Table of mean nearest-neighbour distance and band gap for sheets that contain germanium

The table below lists the mean nearest-neighbour distance and band gap of 13 sheets that contain germanium, as I calculated them with PBEsol in the unnamed code.

```
crystal        mean nearest-neighbour distance (Å)  band gap (eV)
ZnGeSn2O4                                     2.01           2.56
MgGeSn2O4                                     2.03           2.50
SiGeP2                                        2.29           1.63
CdGeSn2O4                                     2.09           1.45
Si3GeSn2P6                                    2.33           1.35
Si6GeSn5P12                                   2.34           1.25
GeSe                                          2.50           0.89
GeTe                                          2.70           0.65
GeSnSb4Te4Se4                                 2.84           0.20
Sc4GeSnTe4Se4                                 2.71           0.16
MgGeSe3                                       2.59           0.00
CaGeSe3                                       2.70           0.00
TiGePTe2                                      2.65           0.00
```

Averaged over the 3 crystals that contain oxygen, the band gap is 2.17 eV. For the rest it is 0.61 eV. As a rule, the band gap falls as the mean nearest-neighbour distance rises in this table, though not in every case. The tendency does not hold for GeSnSb4Te4Se4 and MgGeSe3. The mean nearest-neighbour distance of GeSnSb4Te4Se4 is larger (2.84 Å against 2.59 Å), but its band gap (0.20 eV) is larger than that of MgGeSe3 (0.00 eV).